**Calculated density, minimum direct gap and volume per atom for crystals that contain caesium**

The table lists the density, minimum direct gap and volume per atom of 8 crystals that contain caesium, calculated with WC in ABINIT. The mean atomic mass follows from the formula of each crystal and therefore does not depend on the calculations.

| crystal | structure | mean atomic mass (u) | density (g/cm³) | minimum direct gap (eV) | volume per atom (Å³) |
|---|---|---|---|---|---|
| CsPbI3 | cubic perovskite | 144.16 | 4.8 | 1.2 | 49.5 |
| CsPbBr3 | cubic perovskite | 115.96 | 4.7 | 1.5 | 41.1 |
| CsGeI3 | cubic perovskite | 117.25 | 4.8 | 0.3 | 40.7 |
| CsAu | CsCl type | 164.94 | 7.7 | 1.3 | 35.7 |
| CsBr2F | P4/mmm | 77.93 | 3.9 | 1.8 | 33.1 |
| Cs2PdBr6 | Fm-3m | 94.63 | 4.7 | 0.7 | 33.1 |
| CsF | rock salt | 75.95 | 4.7 | 5.7 | 26.7 |
| CsMgF3 | cubic perovskite | 42.84 | 4.8 | 6.9 | 14.7 |

The volume per atom is largest for CsPbI3 (49.5 Å³) and smallest for CsMgF3 (14.7 Å³). In most of the table, where the volume per atom is larger, the mean atomic mass is higher as well. Compare CsPbBr3 (volume per atom 41.1 Å³, mean atomic mass 115.96 u) with CsAu (volume per atom 35.7 Å³, mean atomic mass 164.94 u). The volume per atom is larger for CsPbBr3, but the mean atomic mass is lower, contrary to the tendency. The 3 crystals that contain fluorine have a mean volume per atom of 24.8 Å³. For the others the mean is 40.0 Å³.